### Point defects in crystals that contain tellurium: calculated change in volume per atom, maximum gap near the Fermi level and distance to the site's neighbours

For 10 point defects in crystals that contain tellurium I computed the change in volume per atom, maximum gap near the Fermi level and distance to the site's neighbours with PBEsol. The calculations were carried out in VASP 6.6.1, and the table summarizes the results.

```
crystal      crystal structure                                         defect  change in volume (%)  max. gap near the Fermi level (eV)  mean distance to neighbours (Å)
Pb5Te4Se                  R-3m                                       6.67% Al                  -2.0                               0.530                           2.9211
Mg2Cd4TeSe5               P3m1                     Be-doped, cell of 48 atoms                  -1.6                               0.264                           2.3780
MgZn2Cd3Te6               P3m1                     As-doped, cell of 36 atoms                  -1.5                               0.826                           2.5353
MgZn2Te3                  P3m1                     Ag-doped, cell of 24 atoms                  -1.0                               1.103                           2.7171
CdTe                       R3m  25% Cl, +1% biaxial strain in the (111) plane                  -0.7                               0.402                           2.7854
MgTe                  wurtzite                     Sb-doped, cell of 36 atoms                   0.2                               1.956                           2.8057
AlCuTe2                  I-42d                     Mg-doped, cell of 32 atoms                   0.7                               1.157                           2.7477
K9Te3H2F                 P-3m1                     Sb-doped, cell of 30 atoms                   0.7                               2.281                           3.7526
Mg3ZnTe2S2                Cmm2                     Se-doped, cell of 32 atoms                   0.9                               1.356                           2.5741
Li2ZrTeO6                   R3                     Mg-doped, cell of 40 atoms                   1.7                               2.218                           2.0302
```

The change in volume per atom ranges from -2.0 % for Pb5Te4Se with 6.67% Al to 1.7 % for Mg-doped Li2ZrTeO6. The maximum gap near the Fermi level and the change in volume per atom broadly go together in this table. A larger maximum gap near the Fermi level usually comes with a larger change in volume per atom.

An exception is As-doped MgZn2Cd3Te6: its maximum gap near the Fermi level of 0.826 eV is larger than that of CdTe with 25% Cl (0.402 eV), but its change in volume per atom is smaller, -1.5 % compared with -0.7 %. Averaged over the 3 crystals that contain cadmium, the change in volume per atom is -1.3 %. For the other crystals the mean is 0.2 %.